Crystals of space group Amm2 that contain oxygen: effective electron mass, effective hole mass, Poisson's ratio and bulk modulus

Below you'll find the effective electron mass, effective hole mass, Poisson's ratio and bulk modulus of 9 crystals of space group Amm2 that contain oxygen. Everything was calculated in VASP at the PBEsol level.

\begin{tabular}{lrrrr}
\hline
crystal & electron mass (mₑ) & hole mass (mₑ) & Poisson's ratio & bulk modulus (GPa) \\
\hline
MgZn2CdO4 & 0.17 & 0.471 & 0.3897 & 114 \\
CaZn2CdO4 & 0.20 & 0.587 & 0.4178 & 104 \\
BaGeO3 & 0.23 & 1.488 & 0.3092 & 73 \\
Mg3CdO4 & 0.30 & 1.244 & 0.3725 & 107 \\
SnPbSb2Cl2O4 & 0.33 & 1.039 & 0.2960 & 58 \\
BaSiO3 & 0.43 & 1.701 & 0.2589 & 96 \\
Ba2TiPbO6 & 0.57 & 1.221 & 0.2538 & 112 \\
Ba2BiSbCl2O4 & 0.74 & 3.088 & 0.2877 & 45 \\
Y3BiSeSO4 & 0.97 & 1.360 & 0.3578 & 89 \\
\hline
\end{tabular}

Of all the crystals listed, CaZn2CdO4 comes out with the highest Poisson's ratio, 0.4178, while Ba2TiPbO6 has the lowest, 0.2538. Crystals with a higher Poisson's ratio mostly have a smaller effective electron mass. Y3BiSeSO4 and BaSiO3 don't follow the trend. The Poisson's ratio of Y3BiSeSO4 is 0.3578, that of BaSiO3 0.2589, yet Y3BiSeSO4 has the larger effective electron mass: 0.97 mₑ against 0.43 mₑ. Take the 3 crystals that contain cadmium: mean Poisson's ratio 0.3933. The others: mean Poisson's ratio 0.2939.

The calculations say nothing about whether each of these crystals can be made, and some of them exist only on paper.